Using the unnamed code with PBE, the density and volume per atom were calculated for 10 crystals that contain indium, and the results are collected in the table below. It should be said that the mean atomic mass is taken from the formula and not from the calculations.

| crystal | structure | density (g/cm³) | volume per atom (Å³) | mean atomic mass (u) |
|---|---|---|---|---|
| In4Ru | Im-3m | 7.51 | 24.76 | 112 |
| In3Sb2As | Amm2 | 6.08 | 30.17 | 110 |
| InAg2 | P1 | 9.08 | 20.15 | 110 |
| In2Cl | cubic Laves | 4.90 | 29.93 | 88 |
| InBSe2 | P-3m1 | 5.97 | 19.70 | 71 |
| MgIn2N2 | R-3m | 6.25 | 14.98 | 56 |
| Ti2InB2 | P-6m2 | 5.91 | 13.06 | 46 |
| InB3 | Cu3Au type | 5.31 | 11.51 | 37 |
| InB3 | P6_3/mmc | 4.70 | 13.02 | 37 |
| Al3InN4 | P-4m2 | 4.41 | 11.85 | 31 |

When the crystals are compared, those with a higher mean atomic mass usually also show a larger volume per atom, though there may be exceptions. In4Ru and In3Sb2As go against this tendency. In4Ru has the higher mean atomic mass of the two (112 u against 110 u), but its volume per atom (24.76 Å³) is smaller than that of In3Sb2As (30.17 Å³). In3Sb2As has the largest volume per atom in the table (30.17 Å³), while the smallest volume per atom belongs to InB3 (Cu3Au type) (11.51 Å³).